**Computed values for indium-doped crystals: substitution energy, distance to the site's neighbours and density of states near the Fermi level**

The table lists the substitution energy, distance to the site's neighbours and density of states near the Fermi level of 11 indium-doped crystals. The values were calculated with PBEsol in the unnamed code.

```
crystal,crystal structure,defect,substitution energy (eV),mean distance to neighbours (Å),DOS within 0.4 eV of the Fermi level (states/eV per atom)
MnCo2Si,Heusler,"In-doped, cell of 32 atoms",2.244,2.5322,0.4
AlCo,CsCl type,"In-doped, cell of 32 atoms",2.069,2.5202,0.5
Si6GeC5,Pmm2,"In-doped, cell of 48 atoms",1.929,2.1813,0.1
GaCo,CsCl type,"In-doped, cell of 32 atoms",1.317,2.5452,0.6
Al8Mo3,C2/m,"In-doped, cell of 33 atoms",1.118,2.8170,0.2
SiGe6C,P3m1,"In-doped, cell of 32 atoms",0.973,2.5286,0.1
CoPtO2,R-3m,"In-doped, cell of 28 atoms",0.763,2.0884,0.3
NaSn2,C2/m,"In-doped, cell of 24 atoms",0.179,2.9088,0.2
Pd5SnP,P4/mmm,"In-doped, cell of 28 atoms",-0.162,2.8319,0.4
CaCuO2,P4/mmm,"In-doped, cell of 32 atoms",-0.371,2.0361,0.2
Fe8Co3Ni,Pm-3m,"In-doped, cell of 24 atoms",-0.408,2.4760,0.9
```

Of the crystals in the table, In-doped MnCo2Si has the highest substitution energy, at 2.244 eV. In-doped Fe8Co3Ni has the lowest, at -0.408 eV. These crystals show no clear trend in the distance to the site's neighbours with the substitution energy. The mean substitution energy is 1.715 eV for the 3 crystals that contain silicon. It is 0.563 eV for the rest.